### Change in volume per atom and distance to the site's neighbours in point defects in crystals that contain oxygen

This table reports calculated change in volume per atom and distance to the site's neighbours for 11 point defects in crystals that contain oxygen. The calculations used PBEsol in the unnamed code.

```
crystal   crystal structure                                            defect  change in volume (%)  mean distance to neighbours (Å)
Ta2O5                  Pmmn                                           12.5% V                -1.768                            1.912
BaBiO3                 C2/m                         K-doped, cell of 30 atoms                -1.612                            2.907
BaCu3O4                Cmmm                                          16.7% Li                -1.164                            1.975
BaMoO3     cubic perovskite                                           12.5% K                -0.904                            2.833
YAlIn2O6                 R3                                          14.3% Ce                 0.325                            2.373
CaVO2                  C2/m                        Nb-doped, cell of 32 atoms                 0.510                            2.224
ReWO6                  Pmma                         N-doped, cell of 32 atoms                 0.556                            1.838
Y2CO                   R-3m                         F-doped, cell of 28 atoms                 0.666                            2.567
TiO2               P4_2/mnm   12.5% Ta, −1% biaxial strain in the (001) plane                 1.042                            1.971
ReO3                 P6_322  25% Nb, +1.5% biaxial strain in the (0001) plane                 1.823                            1.972
BiFeO3                  R3c                        Se-doped, cell of 40 atoms                 3.175                            2.079
```

The distance to the site's neighbours ranges from 1.838 Å for N-doped ReWO6 to 2.907 Å for K-doped BaBiO3. Sorting the crystals by change in volume per atom does not produce any clear ordering in distance to the site's neighbours. The 3 crystals that contain barium have a mean distance to the site's neighbours of 2.572 Å, the others one of 2.117 Å.